Crystals of space group R-3m that contain fluorine and their band gaps

The following table gathers calculated band gaps for 11 crystals of space group R-3m that contain fluorine. The calculations were performed in GPAW at the HSE06@PBE level. Before these calculations, the structures were relaxed using PBE. The mean atomic mass depends only on the formula and is therefore not a calculated quantity.

| crystal | band gap (eV) | mean atomic mass (u) |
|---|---|---|
| BaGeF6 | 7.89 | 40.5 |
| NaAsF4 | 5.37 | 29.0 |
| CaHgI2F2 | 3.70 | 88.7 |
| AgHF2 | 3.70 | 36.7 |
| PtPbF6 | 3.74 | 64.5 |
| NaLiSb2F12 | 7.18 | 31.3 |
| LiYF4 | 8.89 | 28.6 |
| CdSnF4 | 3.28 | 51.2 |
| NaSbF4 | 5.00 | 36.8 |
| NaLiP2F12 | 9.60 | 20.0 |
| NaYF4 | 8.83 | 31.3 |

The extremes of band gap are found in NaLiP2F12 (9.60 eV) and CdSnF4 (3.28 eV). Taken as a whole, the table shows the mean atomic mass decreasing as the band gap increases, albeit not in every case. The tendency does not hold for BaGeF6 and NaAsF4. Although the band gap of BaGeF6 is larger (7.89 eV as against 5.37 eV), its mean atomic mass of 40.5 u is higher than the 29.0 u of NaAsF4. AgHF2 and PtPbF6 have almost the same band gap (3.70 eV and 3.74 eV), but clearly different mean atomic masses: 36.7 u and 64.5 u. Those crystals that contain lithium, 3 in number, average 8.56 eV in band gap, whereas the rest average 5.19 eV.